# Formation energy and maximum zone-centre phonon frequency without LO shift of crystals that contain titanium

The table below lists the formation energy and maximum zone-centre phonon frequency without LO shift of 10 crystals that contain titanium, all calculated with PBEsol in VASP.

| crystal | structure | formation energy (eV/atom) | max. phonon at Γ, no LO shift (cm⁻¹) |
|---|---|---|---|
| ZrTiO4 | P2/c | −3.32 | 804 |
| ZrHf2TiO8 | Cmmm | −3.46 | 792 |
| HfTi3O8 | I-42m | −3.21 | 789 |
| TiZnBi2O6 | R3 | −1.90 | 672 |
| Ti3TlC | Pm-3m | −0.54 | 652 |
| TiAlC2 | P4/mmm | −0.10 | 599 |
| TiTaS4 | Cmmm | −1.10 | 427 |
| Ti2SiGe | Pmmm | −0.56 | 369 |
| TiCu | P4/mmm | −0.05 | 246 |
| TiMo | Cmme | −0.03 | 233 |

The maximum zone-centre phonon frequency without LO shift ranges from 233 cm⁻¹ for TiMo up to 804 cm⁻¹ for ZrTiO4. On the whole, the maximum zone-centre phonon frequency without LO shift is lower where the formation energy is higher, although this is a tendency and not a strict rule. One exception: Ti3TlC has a higher formation energy than TiTaS4 (−0.54 eV/atom against −1.10 eV/atom), while its maximum zone-centre phonon frequency without LO shift is higher (652 cm⁻¹ against 427 cm⁻¹). Of the crystals in the table, 4 contain oxygen. Their mean maximum zone-centre phonon frequency without LO shift is 764 cm⁻¹, while that of the others is 421 cm⁻¹.